## Shear modulus, bulk modulus and maximum zone-centre phonon frequency without LO shift in crystals that contain oxygen, calculated values

Below are 18 crystals that contain oxygen. The columns give their shear modulus, bulk modulus and maximum zone-centre phonon frequency without LO shift. These values come from SevenNet-0 calculations in SevenNet.

| crystal | structure | shear modulus (GPa) | bulk modulus (GPa) | max. phonon at Γ, no LO shift (cm⁻¹) |
|---|---|---|---|---|
| InSbOF5 | C2/m | 9.41 | 23.1 | 649.7 |
| K2Si2Sn2O7 | P-3m1 | 24.56 | 43.7 | 941.3 |
| Be4Te3O | P-43m | 21.48 | 63.0 | 686.2 |
| HfGeO4 | P2_1 | 18.34 | 101.2 | 1016.8 |
| LaLuCu2O4 | C2/m | 24.73 | 102.9 | 673.1 |
| MgCoO2 | P3m1 | 30.49 | 118.0 | 491.0 |
| LaLu5Al2O12 | Cm | 59.68 | 139.3 | 730.2 |
| CsLaGe2O6 | P4/mmm | 88.85 | 143.3 | 537.1 |
| Zr2Hf2O | P4/mmm | 56.48 | 155.4 | 278.7 |
| Nb2GeO6 | P-3m1 | 79.66 | 162.2 | 660.4 |
| Mg2Al3InO8 | Cm | 63.97 | 162.3 | 694.7 |
| Ba2SrHf3O9 | P4/mmm | 96.85 | 163.9 | 769.0 |
| Ba2Nb3PbO9 | P4/mmm | 65.03 | 164.3 | 499.6 |
| BaHf2SnO6 | P4/mmm | 82.42 | 169.4 | 738.9 |
| HfZnO3 | R3c | 71.75 | 181.9 | 729.2 |
| ZrGeO4 | Cmmm | 96.63 | 195.8 | 750.4 |
| ZnSiO3 | Pnma | 119.87 | 225.0 | 837.1 |
| TiIrRu2O8 | Pmmm | 63.16 | 232.7 | 711.0 |

ZnSiO3 has the highest shear modulus in the table, at 119.87 GPa. InSbOF5 has the lowest, at 9.41 GPa. The bulk modulus mostly grows with the shear modulus. A few crystals may break this pattern. An exception: CsLaGe2O6 has a shear modulus of 88.85 GPa, above the 63.16 GPa of TiIrRu2O8. Its bulk modulus, 143.3 GPa, is lower than the 232.7 GPa of TiIrRu2O8.